Calculations with PET-OMat-S in UPET provided the Young's modulus, volume per atom and density of 14 crystals that contain copper, which are presented in the following table. The mean atomic mass is determined by the formula of each crystal and is therefore independent of the calculations.

| crystal | structure | Young's modulus (GPa) | volume per atom (Å³) | density (g/cm³) | mean atomic mass (u) |
|---|---|---|---|---|---|
| CoCu2Sn | Pmmn | 98.98 | 13.7 | 9.2 | 76.18 |
| Co7Cu | Cmm2 | 216.46 | 10.9 | 9.0 | 59.51 |
| CuIr3 | Cu3Au type | 214.20 | 14.1 | 18.8 | 160.05 |
| LaSmCu2Rh2 | Imm2 | 87.76 | 18.2 | 9.4 | 103.70 |
| Co2Ni3Cu2 | Cm | 207.88 | 11.1 | 9.0 | 60.15 |
| Zn2Cu5 | R-3m | 105.25 | 12.5 | 8.5 | 64.07 |
| CuAg2Ru | P3m1 | 127.01 | 15.2 | 10.4 | 95.09 |
| Cu3Pd2 | R-3m | 146.12 | 13.4 | 10.0 | 80.70 |
| V2Co3Cu3 | C2/m | 204.93 | 11.5 | 8.4 | 58.67 |
| CuAgAs2Te2 | Pmn2_1 | 38.56 | 27.5 | 5.8 | 96.08 |
| Al5Cu5Ru2 | R3 | 116.82 | 13.5 | 6.7 | 54.56 |
| Ni2Cu5 | C2/m | 166.34 | 11.4 | 9.0 | 62.16 |
| GaCuSiSe4 | Aem2 | 52.11 | 24.1 | 4.7 | 68.18 |
| Li3Cu5 | P3m1 | 65.89 | 12.6 | 5.6 | 42.32 |

With a Young's modulus of 216.46 GPa, Co7Cu stands at the top of the set. CuAgAs2Te2 stands at the bottom, with 38.56 GPa. An inverse relation between volume per atom and Young's modulus is apparent. Crystals whose volume per atom is larger generally have a lower Young's modulus, though not in every case.

An exception is CuIr3. Its volume per atom (14.1 Å³) is larger than that of Zn2Cu5 (12.5 Å³), yet its Young's modulus, 214.20 GPa, is higher than the 105.25 GPa of Zn2Cu5. Crystals that contain cobalt, 4 in number, show a mean Young's modulus of 182.06 GPa, while the others show 112.01 GPa.